For 6 crystals of space group P4/mmm that contain ruthenium I computed Fermi velocity and lattice parameter a at the AM05 level in VASP 6.6.1. The table gives the values.

```
crystal	mean Fermi velocity (×10⁵ m/s)	a (Å)
NbAlRu2	4.594	3.0786
TiNbRu2	3.531	3.0557
NiRu	3.703	2.5506
TaAlRu2	4.918	3.0798
TaNbRu2	3.964	3.0298
ZnNiRu2	3.150	3.6206
```

No clear connection between the lattice parameter a and the Fermi velocity shows up in these results. NbAlRu2 and TiNbRu2 have nearly the same lattice parameter a (3.0786 Å and 3.0557 Å), but clearly different Fermi velocities: 4.594 ×10⁵ m/s and 3.531 ×10⁵ m/s. I find the highest Fermi velocity for TaAlRu2 (4.918 ×10⁵ m/s) and the lowest for ZnNiRu2 (3.150 ×10⁵ m/s).